Crystals that contain gallium: band gaps

We calculated the band gaps of 8 crystals that contain gallium with revPBE. The runs were done in GPAW. The table shows the results. The geometries used here were relaxed with another method, PBE. The column for mean atomic mass follows directly from each formula.

\begin{tabular}{lrrr}
\hline
crystal & structure & mean atomic mass (u) & band gap (eV) \\
\hline
GaInSbAs & P3m1 & 95 & 0.0 \\
Ga4Sb3As & Cm & 90 & 0.0 \\
Ga4BiP3 & P-4m2 & 73 & 0.0 \\
AlGa2P2N & Imm2 & 40 & 0.5 \\
Al2GaInN4 & P3m1 & 37 & 1.0 \\
K2NaGaP2 & Ibam & 39 & 1.5 \\
YScAl2Ga4N8 & I-4m2 & 36 & 1.8 \\
AlGa2N3 & Imm2 & 35 & 2.4 \\
\hline
\end{tabular}

Among the crystals, 4 contain aluminium. On average, their band gap is 1.4 eV. The remaining crystals average 0.4 eV. The mean atomic mass and the band gap tend to move in opposite directions. A higher mean atomic mass mostly goes with a smaller band gap. K2NaGaP2 is an exception. Its mean atomic mass is higher than that of Al2GaInN4 (39 u against 37 u). But its band gap is larger: 1.5 eV against 1.0 eV.

With revPBE, band gaps usually come out smaller than measured.